**Band gaps calculated for crystals that contain oxygen**

We calculated the band gaps of 6 crystals that contain oxygen with PBEsol+D3(BJ), using Quantum ESPRESSO, and collect the results in the table below. All calculations were performed on structures that had previously been relaxed with PBE. Unlike the other columns, the mean atomic mass does not result from the calculations and is obtained from the formula alone.

| crystal | structure | band gap (eV) | mean atomic mass (u) |
|---|---|---|---|
| Si3GeO8 | Cmmm | 3.54 | 24 |
| KSrCO3F | P-6m2 | 4.05 | 29 |
| KCdCO3F | P-6m2 | 1.62 | 33 |
| InGaZnO4 | R3m | 1.04 | 45 |
| MgZn3Cd2O6 | Cm | 0.49 | 45 |
| AlIn3O6 | R3 | 1.49 | 47 |

In general, the band gap decreases as the mean atomic mass increases, so that a higher mean atomic mass mostly goes with a smaller band gap. This trend is not without exceptions. AlIn3O6 has a higher mean atomic mass than MgZn3Cd2O6 (47 u against 45 u), yet its band gap is larger (1.49 eV against 0.49 eV).